### Calculated band gap and elastic constant C12 for crystals of three elements

Calculations with r2SCAN in VASP were carried out for 13 crystals of three elements, and the resulting band gap and elastic constant C12 are collected in the table.

```
crystal     structure  band gap (eV)  C12 (GPa)
AlIn2N3         P-3m1           1.65     144.25
Al4AsP3         P-43m           1.62      64.53
K5Ca2P3        I4/mmm           0.95      15.73
BeGeAs2         I-42d           0.92      49.59
Bi2SeO2        I4/mmm           0.82      76.04
Sc2AlN3        I4/mmm           0.67      57.83
ScNiBi   half-Heusler           0.25      54.90
InSbTe2          R-3m           0.00      18.58
HfSiGe2         P-4m2           0.00      40.11
TiMoN2         P4/mmm           0.00     354.79
InB2As3          P3m1           0.00      50.64
Sc3InO          Pm-3m           0.00      65.63
NbMoN2          P-6m2           0.00     177.58
```

The highest elastic constant C12 in the table is found for TiMoN2 (354.79 GPa), and the lowest elastic constant C12 for K5Ca2P3 (15.73 GPa). Within this table, band gap cannot be predicted from elastic constant C12 in any evident way. A pair with nearly identical elastic constant C12 is Al4AsP3 and Sc3InO, at 64.53 GPa and 65.63 GPa. Their values of band gap, 1.62 eV and 0.00 eV, are quite different.